Calculated volume per atom, shear modulus and Poisson's ratio of crystals of space group C2/m that contain sulfur

This table holds volume per atom, shear modulus and Poisson's ratio for 17 crystals of space group C2/m that contain sulfur. The calculations used PET-OMat-S as implemented in UPET. The mean atomic mass is not a calculated result. It follows from the formula.

```
crystal      volume per atom (Å³)  shear modulus (GPa)  Poisson's ratio  mean atomic mass (u)
LiCrS2                      15.85                 37.4             0.24                  30.8
ZnCuS2                      17.07                 20.7             0.35                  48.3
MnCdS2                      19.29                 20.2             0.37                  57.9
Nb5Te2S2                    19.47                 60.2             0.26                  87.1
Ag4TeSe2S3                  20.70                 19.1             0.37                  81.3
HfPt2SnS8                   22.19                 26.8             0.24                  78.7
Mg3Te2S                     23.69                 32.5             0.24                  60.0
CdPbS2                      23.99                 24.1             0.32                  95.9
TaPb2BiS6                   25.42                 18.4             0.36                  99.7
K2BiSbS4                    27.21                 22.9             0.25                  67.1
Sn2Pb3Se2S3                 27.40                 24.2             0.28                 111.3
Pb5SeS4                     27.65                 25.5             0.28                 124.3
Pb5TeS4                     28.65                 25.0             0.27                 129.2
Pb7Te2S5                    29.36                 23.2             0.28                 133.3
Pb4TeSeS2                   29.75                 21.8             0.30                 137.4
Cs3La2LuS6                  31.41                 21.5             0.26                  87.0
CsLiAu2S2                   32.62                  4.8             0.29                  99.7
```

The highest shear modulus is found for Nb5Te2S2 (60.2 GPa), the lowest shear modulus for CsLiAu2S2 (4.8 GPa). Where the shear modulus is higher, the Poisson's ratio is usually lower. Not all crystals follow this. Pb5SeS4 has a higher shear modulus than K2BiSbS4, 25.5 GPa against 22.9 GPa. Its Poisson's ratio, 0.28, is still higher than the 0.25 of K2BiSbS4.